# Films with (010) faces: minimum direct gap, electron affinity and ionisation energy

Below you will find 10 films with (010) faces, each with its minimum direct gap, electron affinity and ionisation energy as calculated in CP2K 2026.2 with revPBE+D3(BJ). Before these calculations, the structures were relaxed with PBEsol, which is a different method from the one used for the values here.

| crystal | crystal structure | film | minimum direct gap (eV) | electron affinity (eV) | ionisation energy (eV) |
|---|---|---|---|---|---|
| CaMgSi(010) | Pnma | 8.8 Å | 0.4 | 3.077 | 3.43 |
| Ga2Se3(010) | – | 12 Å, Se at the surface | 1.4 | 3.924 | 5.27 |
| AlGaBP3(010) | Imm2 | 3.6 Å | 1.5 | 3.861 | 5.19 |
| Ga3InAs2P2(010) | Cm | 8.0 Å | 1.6 | 3.773 | 4.99 |
| AlIn4Sb2P3(010) | Cm | 4.3 Å | 1.6 | 3.607 | 5.19 |
| SiGeSn(010) | Cm | 6.2 Å, H-capped | 1.6 | 3.217 | 4.75 |
| RbBSe3(010) | P2_1/c | 18.4 Å | 1.8 | 1.981 | 3.63 |
| MgZnO2(010) | Pmc2_1 | 11.2 Å | 1.8 | 3.216 | 5.03 |
| GaAlP2(010) | Pmc2_1 | 6.7 Å | 1.9 | 3.639 | 5.49 |
| GeTe2O6(010) | P2_1/c | 13.8 Å | 2.5 | 4.064 | 6.59 |

The ionisation energy ranges from 3.43 eV for CaMgSi(010) up to 6.59 eV for GeTe2O6(010). The ionisation energy and the electron affinity mostly move together in this table, with a higher ionisation energy usually meaning a larger electron affinity.

An example that does not fit is AlIn4Sb2P3(010), whose ionisation energy of 5.19 eV is higher than the 4.99 eV of Ga3InAs2P2(010), while its electron affinity, at 3.607 eV, is smaller than the 3.773 eV of Ga3InAs2P2(010). The same kind of exception shows up for GaAlP2(010) and AlGaBP3(010). Going by ionisation energy, GaAlP2(010) is ahead with 5.49 eV to 5.19 eV, and still its electron affinity of 3.639 eV is smaller than the 3.861 eV we get for AlGaBP3(010).